We calculated the mean nearest-neighbour distance, density and minimum direct gap of 8 crystals of space group R-3m. The method was r2SCAN-L. The calculations ran in VASP 6.6.1. Note the difference between the columns. The mean atomic mass follows from the formula, not from the calculations.

```
crystal  mean nearest-neighbour distance (Å)  density (g/cm³)  mean atomic mass (u)  minimum direct gap (eV)
Ba2SeS                                 3.234             4.66                 96.42                    2.450
CsYSe2                                 3.065             4.88                 94.94                    2.739
YGaN2                                  2.260             6.46                 46.66                    2.047
GaInN2                                 2.200             7.92                 53.14                    0.889
GaAlN2                                 2.053             5.85                 31.18                    3.152
Ga4C3                                  2.014             6.00                 44.99                    1.175
Al4C3                                  1.960             3.00                 20.57                    2.232
CuScO2                                 1.906             4.55                 35.12                    2.366
```

As a rule, a larger mean nearest-neighbour distance goes with a higher mean atomic mass in this table. An exception is YGaN2. Its mean nearest-neighbour distance of 2.260 Å is larger than the 2.200 Å of GaInN2. Its mean atomic mass of 46.66 u is lower than the 53.14 u of GaInN2. No crystal in the table has a mean nearest-neighbour distance above that of Ba2SeS, which is 3.234 Å. No crystal has one below that of CuScO2, which is 1.906 Å.